This table summarizes calculated values of Poisson's ratio, longitudinal speed of sound, Young's modulus and transverse speed of sound for 7 crystals that contain scandium. Each value comes from SevenNet-l3i5, as implemented in SevenNet.

<table>
<tr><th>crystal</th><th>structure</th><th>Poisson's ratio</th><th>longitudinal speed of sound (km/s)</th><th>Young's modulus (GPa)</th><th>transverse speed of sound (km/s)</th></tr>
<tr><td>ScAl2GaO6</td><td>R32</td><td>0.2987</td><td>8.693</td><td>251.1</td><td>4.66</td></tr>
<tr><td>YSc2N3</td><td>P-3m1</td><td>0.2182</td><td>8.337</td><td>296.0</td><td>5.01</td></tr>
<tr><td>YScN2</td><td>P4/mmm</td><td>0.2282</td><td>8.102</td><td>286.4</td><td>4.81</td></tr>
<tr><td>YScGaN3</td><td>P3m1</td><td>0.3236</td><td>7.126</td><td>197.5</td><td>3.64</td></tr>
<tr><td>YScIn2N4</td><td>P-1</td><td>0.2791</td><td>6.465</td><td>217.3</td><td>3.58</td></tr>
<tr><td>La2YScBe4O10</td><td>P1</td><td>0.2000</td><td>5.740</td><td>150.5</td><td>3.52</td></tr>
<tr><td>ScNbPb2O6</td><td>Amm2</td><td>0.3208</td><td>4.398</td><td>100.4</td><td>2.26</td></tr>
</table>

At one end of the range stands YSc2N3, with a Young's modulus of 296.0 GPa, and at the other ScNbPb2O6, with 100.4 GPa. Crystals with a higher transverse speed of sound tend to have a higher Young's modulus as well.

Among the departures from this tendency is YScGaN3. Its transverse speed of sound of 3.64 km/s exceeds the 3.58 km/s of YScIn2N4, whereas its Young's modulus (197.5 GPa) is lower than the 217.3 GPa found for YScIn2N4. For the 3 entries that contain oxygen, the mean Young's modulus comes to 167.3 GPa. The other entries average 249.3 GPa.